Calculated maximum shift of a host atom, gap between filled and empty levels and outward shift of the neighbours of point defects in crystals that contain germanium

For 9 point defects in crystals that contain germanium, the maximum shift of a host atom, gap between filled and empty levels and outward shift of the neighbours were calculated with r2SCAN using VASP, and the results are collected in the table below.

```
crystal,crystal structure,defect,max. shift of a host atom (Å),gap between filled and empty levels (eV),mean outward shift of neighbours (Å)
Mg2Ge,antifluorite,"Ge-on-Mg antisite, cell of 24 atoms",0.0,0.000,0.014
Si6Ge,R3m,"Si vacancy (site 1 of 12), cell of 41 atoms",0.3,0.000,-0.234
Si10Ge12SnPb,P1,"Ge vacancy (site 6 of 12), cell of 23 atoms",2.0,0.000,-0.481
SiGe7Sn4,P3m1,"Sn vacancy (site 3 of 4), cell of 35 atoms",0.5,0.000,-0.517
SiGe,Cm,"Ge-on-Si antisite (site 1 of 5), cell of 30 atoms",0.0,0.734,0.037
Zr3GeO8,I-42m,"Zr vacancy (4-fold site), cell of 23 atoms",0.3,0.946,-0.033
Si2GeN4,P1,"N vacancy (site 8 of 16), cell of 27 atoms",0.4,1.044,-0.080
TiSi2GeO8,Immm,"Ti-on-Si antisite, cell of 36 atoms",0.2,2.064,0.121
Hf2GeSnO8,Cmmm,"Ge-on-Hf antisite, cell of 24 atoms",0.1,2.446,-0.108
```

In most cases, a larger maximum shift of a host atom is accompanied by a smaller outward shift of the neighbours. The Zr vacancy in Zr3GeO8 departs from this tendency: its maximum shift of a host atom is larger than that of the Ge-on-Hf antisite in Hf2GeSnO8 (0.3 Å against 0.1 Å), yet its outward shift of the neighbours is larger (-0.033 Å against -0.108 Å). The mean maximum shift of a host atom is 0.9 Å for the 3 crystals that contain tin and 0.2 Å for those that do not.